Computed with PBE (Quantum ESPRESSO): substitution energy and density of states near the Fermi level for 9 antimony-doped crystals that contain tin.

```
crystal    crystal structure                      defect  substitution energy (eV)  DOS within 0.4 eV of the Fermi level (states/eV per atom)
Ba2TaSnO6             P4/mmm  Sb-doped, cell of 40 atoms                      1.01                                                      0.083
SiGeSn2                  R3m  Sb-doped, cell of 28 atoms                      0.10                                                      0.223
CdSnP2                   R3m  Sb-doped, cell of 28 atoms                      0.88                                                      0.207
AuSn2                   Pbca  Sb-doped, cell of 24 atoms                      0.08                                                      0.386
AuSn               NiAs type  Sb-doped, cell of 32 atoms                      0.23                                                      0.355
Si3Ge5Sn2                R3m  Sb-doped, cell of 30 atoms                      0.46                                                      0.159
Sn4As3P                Pm-3m  Sb-doped, cell of 32 atoms                      0.18                                                      0.370
CuAuSnBi                P3m1  Sb-doped, cell of 36 atoms                      0.15                                                      0.391
MgSnBi2                  R3m  Sb-doped, cell of 28 atoms                      0.21                                                      0.267
```

The density of states near the Fermi level and the substitution energy tend to move in opposite directions: higher density of states near the Fermi level, lower substitution energy. Sb-doped AuSn breaks the pattern relative to Sb-doped SiGeSn2, with a higher density of states near the Fermi level (0.355 states/eV per atom vs 0.223 states/eV per atom) but a higher substitution energy (0.23 eV vs 0.10 eV). Sb-doped Ba2TaSnO6 has the highest substitution energy (1.01 eV), Sb-doped AuSn2 the lowest (0.08 eV).

Only neutral defects are considered, and their energies assume atoms are exchanged with the pure elements.